**Results for crystals of space group R-3m: longitudinal speed of sound and elastic constant C11**

This table gathers calculated values of the longitudinal speed of sound and elastic constant C11 for 10 crystals of space group R-3m. All of them come from SevenNet-l3i5 calculations run in SevenNet 0.13.0. Whether every crystal listed here can actually be made is not something these calculations reveal, and some are known only as hypothetical structures.

<table>
<tr><th>crystal</th><th>longitudinal speed of sound (km/s)</th><th>C11 (GPa)</th></tr>
<tr><td>Zr2Hf2C3N</td><td>6.577</td><td>419</td></tr>
<tr><td>Hf5CN4</td><td>5.621</td><td>421</td></tr>
<tr><td>MnNiTe2</td><td>4.181</td><td>144</td></tr>
<tr><td>Hf4VC5</td><td>6.370</td><td>461</td></tr>
<tr><td>Mg3Zn4CdO8</td><td>6.397</td><td>251</td></tr>
<tr><td>TlCu3O2</td><td>2.966</td><td>66</td></tr>
<tr><td>CuRu3</td><td>6.051</td><td>407</td></tr>
<tr><td>Cs4NbTlBr12</td><td>1.692</td><td>11</td></tr>
<tr><td>La2HC</td><td>3.834</td><td>101</td></tr>
<tr><td>Co2Cu3</td><td>5.279</td><td>267</td></tr>
</table>

Of the crystals in the table, Zr2Hf2C3N has the highest longitudinal speed of sound, at 6.577 km/s, and Cs4NbTlBr12 the lowest longitudinal speed of sound, at 1.692 km/s. In general, a higher longitudinal speed of sound goes along with a higher elastic constant C11 in these crystals, with some exceptions. One exception is Mg3Zn4CdO8 compared with Hf5CN4. Although the longitudinal speed of sound of Mg3Zn4CdO8 is higher, at 6.397 km/s against 5.621 km/s, its elastic constant C11 of 251 GPa is lower than the 421 GPa of Hf5CN4. The tendency is broken by Zr2Hf2C3N and Hf4VC5 as well, since Zr2Hf2C3N has the higher longitudinal speed of sound (6.577 km/s against 6.370 km/s) while its elastic constant C11, 419 GPa, is lower than the 461 GPa of Hf4VC5. Averaged over the 3 crystals that contain hafnium, the longitudinal speed of sound is 6.189 km/s. For the rest of the table the mean is 4.343 km/s.